How crystals of three elements compare in net spin moments per atom

For 8 crystals of three elements, we calculate the net spin moments per atom with PBEsol, running the calculations in GPAW 26.7.0, and collect the results in the table below. One column, the mean atomic mass, stands apart: the formula determines it, not the calculations.

```
crystal	structure	mean atomic mass (u)	net moment per atom (μB)
MnCoAs	P4/nmm	62.9	1.0
ZnCr2S4	spinel	42.5	0.9
RbMnP	P4/nmm	57.1	0.5
Fe3CoB4	C222_1	33.7	0.5
K3MoBr6	Fm-3m	69.3	0.3
NbVSe4	P2_1/c	76.6	0.3
Co3Pt4Sn4	P3m1	130.2	0.0
Mn2ZnAg	P4/mmm	70.8	0.0
```

Sort the crystals by net spin moment per atom, and their mean atomic masses mostly run the other way. Compare MnCoAs with Fe3CoB4. The net spin moment per atom is larger for MnCoAs, 1.0 μB against 0.5 μB, and still the mean atomic mass of MnCoAs is higher: 62.9 u against 33.7 u.